# Calculated band gaps for crystals of space group Cm that contain nitrogen

Here are 11 crystals of space group Cm that contain nitrogen with their band gaps. The values come from LDA calculations run in GPAW. The structures themselves come from an earlier relaxation with PBE, not with the method used here. The mean atomic mass is taken from the formula, not from any of the calculations.

```
crystal     band gap (eV)  mean atomic mass (u)
YAl2N3              2.146                    31
YAlGaN3             2.307                    38
Al2Ga3SbN6          0.367                    39
AlGa4InN6           1.613                    42
InAlN2              1.117                    42
AlGa5SbN5           0.000                    47
AlGa2In3N6          0.625                    50
ScGaIn2N4           0.823                    50
Al2Ga2As3N          0.319                    54
AlIn5P2N4           0.000                    60
TaNbCN              0.000                    75
```

Going up in band gap, the mean atomic mass mostly goes down: a larger band gap tends to come with a lower mean atomic mass. One exception is ScGaIn2N4 compared with Al2Ga3SbN6: the band gap of ScGaIn2N4 is larger (0.823 eV against 0.367 eV), but its mean atomic mass is higher, at 50 u against 39 u.